### Survey of mercury-doped crystals with respect to substitution energy, change in volume per atom and distance to the site's neighbours

Calculations with PBEsol in GPAW were carried out for 8 mercury-doped crystals. The table gives the resulting substitution energy, change in volume per atom and distance to the site's neighbours.

| crystal | crystal structure | defect | substitution energy (eV) | change in volume (%) | mean distance to neighbours (Å) |
|---|---|---|---|---|---|
| AlInAsP | R3m | Hg-doped, cell of 28 atoms | 1.4 | -0.2 | 2.545 |
| AlB2 | P6/mmm | Hg-doped, cell of 24 atoms | 3.7 | 5.3 | 2.516 |
| AlGa2As3 | Imm2 | Hg-doped, cell of 30 atoms | 1.5 | 1.2 | 2.594 |
| ScIn3N4 | Pm-3m | Hg-doped, cell of 32 atoms | 7.0 | 1.4 | 2.422 |
| AlSb | Pa-3 | Hg-doped, cell of 32 atoms | 0.4 | 0.4 | 2.804 |
| AlGa2InAs4 | Pm | Hg-doped, cell of 32 atoms | 1.3 | 1.1 | 2.605 |
| AlGa2In2As5 | R3m | Hg-doped, cell of 30 atoms | 1.0 | -0.5 | 2.577 |
| NbAlRu2 | Heusler | Hg-doped, cell of 32 atoms | 2.7 | 1.2 | 2.744 |

In general, the substitution energy is higher where the change in volume per atom is larger, with some exceptions. One departure from the trend concerns Hg-doped AlB2 and Hg-doped ScIn3N4. With a change in volume per atom of 5.3 %, Hg-doped AlB2 lies above Hg-doped ScIn3N4 at 1.4 %, but its substitution energy, 3.7 eV, is lower than that of Hg-doped ScIn3N4, 7.0 eV. Among the crystals in the table, 4 contain arsenic. Their mean change in volume per atom is 0.4 %, while that of the rest is 2.1 %. The largest change in volume per atom in the table belongs to Hg-doped AlB2 (5.3 %), the smallest to Hg-doped AlGa2In2As5 (-0.5 %).

Only neutral defects are considered, and the energies refer to exchange of atoms with the pure elements.